## Calculated lattice parameter a, density and bulk modulus of crystals of space group Pmm2 that contain sulfur

Calculated with MACE-MPA-0 in MACE, the lattice parameter a, density and bulk modulus of 15 crystals of space group Pmm2 that contain sulfur are collected in the table below.

```
crystal	a (Å)	density (g/cm³)	bulk modulus (GPa)
ScCuSO	3.7828	4.408	92.98
ZnHgSeS	4.0694	6.209	51.70
MgCdSeS	4.1925	3.857	47.16
Cd4Te2SeS	4.4905	5.266	38.75
Zn3CdTe2SeS	4.2722	5.125	48.21
MnCd3S4	4.1568	4.294	52.07
Zn4Te2SeS	4.1784	5.048	50.89
CdHg3Te3S	4.6087	6.817	36.67
Hg4Te2SeS	4.5331	7.345	38.18
CsYSO	3.8153	3.637	38.57
Hf2SN	3.1426	11.341	184.32
CdCuSeS	4.0292	5.097	54.39
ZnCd3Te2SeS	4.3952	5.232	43.07
Mg6Te2SeS3	4.2432	2.901	46.84
MgPbSeS	4.2804	5.255	36.25
```

At 184.32 GPa, the bulk modulus of Hf2SN is the highest in the set. That of MgPbSeS, 36.25 GPa, is the lowest. In general, a larger lattice parameter a goes with a lower bulk modulus in this table.

Compare Zn3CdTe2SeS and CsYSO. Although the lattice parameter a of Zn3CdTe2SeS is larger (4.2722 Å against 3.8153 Å), its bulk modulus (48.21 GPa) is higher than the 38.57 GPa of CsYSO. Averaged over the 10 crystals that contain selenium, the bulk modulus comes to 45.54 GPa. For the others the mean is 80.92 GPa.